Sheets that contain molybdenum: energy above the bulk, ionisation energy and effective hole mass

The table below lists the energy above the bulk, ionisation energy and effective hole mass of 6 sheets that contain molybdenum, calculated with rev-vdW-DF2 in Quantum ESPRESSO.

\begin{tabular}{lrrrr}
\hline
crystal & form & energy above the bulk (J/m²) & ionisation energy (eV) & hole mass (mₑ) \\
\hline
MoS2 & 2 layers & 0.4 & 5.72 & 1.1 \\
MoBr2O2 & single layer & 0.2 & 7.02 & 1.1 \\
Hg2MoO4 & 2 layers & 0.5 & 7.09 & 0.9 \\
MoO3 & single layer & 0.3 & 8.66 & 1.2 \\
MoTe2 & single layer & 0.4 & 5.05 & 0.7 \\
MoSe2 & single layer & 0.4 & 5.54 & 0.7 \\
\hline
\end{tabular}

A mean effective hole mass of 1.1 mₑ was found for the 3 crystals that contain oxygen, compared with 0.8 mₑ for the remainder. As a rule, where the ionisation energy was higher, the effective hole mass was larger too. Against the tendency, Hg2MoO4 shows a higher ionisation energy than MoS2 (7.09 eV vs. 5.72 eV), while its effective hole mass is smaller (0.9 mₑ vs. 1.1 mₑ).